This memo covers 15 crystals of space group P-62m. For each one the table gives elastic constant C13, shear modulus and Debye temperature, as calculated with PET-OMat-S in UPET.

| crystal | C13 (GPa) | shear modulus (GPa) | elastic Debye temperature (K) |
|---|---|---|---|
| Y3VO6 | 63.0 | 27.8 | 344.0 |
| YZnSi | 58.5 | 35.2 | 322.2 |
| Fe6SiGe2 | 108.9 | 50.5 | 372.7 |
| PdPtSi | 153.2 | 52.1 | 281.1 |
| TiMoGe | 122.7 | 63.4 | 385.2 |
| Mo6Si2Ge | 178.7 | 64.6 | 371.6 |
| Zr3Co3SiGe2 | 125.0 | 76.0 | 425.4 |
| Hf3Co3SiGe2 | 134.1 | 81.0 | 367.2 |
| Ti3Ir3Si2Ge | 149.0 | 81.2 | 377.0 |
| Ti3Co3SiGe2 | 129.1 | 83.6 | 490.3 |
| Ni6Si2C | 191.6 | 84.0 | 511.1 |
| VCoSi | 154.6 | 99.0 | 572.6 |
| RuMoSi | 180.8 | 103.1 | 471.6 |
| Ta6Si2B | 135.3 | 119.5 | 391.8 |
| TiCrB | 134.9 | 120.1 | 691.0 |

- In most cases a higher shear modulus goes along with a higher Debye temperature.
- Hf3Co3SiGe2 and TiMoGe are a case where it does not hold. Hf3Co3SiGe2 has 81.0 GPa for shear modulus and TiMoGe has 63.4 GPa, yet the Debye temperature of Hf3Co3SiGe2 is lower, at 367.2 K against 385.2 K.
- The same kind of exception shows up for Ta6Si2B and Ti3Co3SiGe2. Although Ta6Si2B has the higher shear modulus of the two (119.5 GPa vs. 83.6 GPa), its Debye temperature of 391.8 K is lower than the 490.3 K of Ti3Co3SiGe2.

Calculations like these do not tell us whether every one of these crystals can actually be made, and some exist only on paper.